**Crystals of space group P312 compared by birefringence, band gap, density and volume per atom**

The table lists the birefringence, band gap, density and volume per atom of 8 crystals of space group P312, calculated with PBE in VASP 6.6.1.

| crystal | birefringence, extraordinary less ordinary index | band gap (eV) | density (g/cm³) | volume per atom (Å³) |
|---|---|---|---|---|
| LaTiSbO6 | -0.20 | 2.81 | 5.35 | 13.939 |
| CaNbAsO6 | -0.41 | 2.30 | 4.34 | 12.920 |
| CdMoSnO6 | -0.37 | 1.86 | 5.86 | 13.314 |
| LaTiAsO6 | -0.20 | 2.57 | 5.08 | 12.985 |
| LaTiTaO6 | -0.25 | 3.43 | 6.21 | 13.783 |
| BaNbAsO6 | -0.32 | 2.03 | 4.90 | 15.096 |
| SrNbAsO6 | -0.38 | 2.27 | 4.64 | 13.978 |
| PbSbAsO6 | -0.04 | 1.96 | 6.47 | 14.249 |

The lowest birefringence belongs to CaNbAsO6 (-0.41), the highest birefringence to PbSbAsO6 (-0.04). In most cases, a crystal with a higher density also shows a higher birefringence. The tendency does not hold for CdMoSnO6 and LaTiAsO6. Although CdMoSnO6 has a higher density (5.86 g/cm³ against 5.08 g/cm³), its birefringence is lower than that of LaTiAsO6 (-0.37 against -0.20). If we average over the 3 crystals that contain niobium, we obtain a birefringence of -0.37. The remaining crystals give -0.21.

Volumes from PBE usually come out slightly larger than measured ones, which makes the densities slightly too low.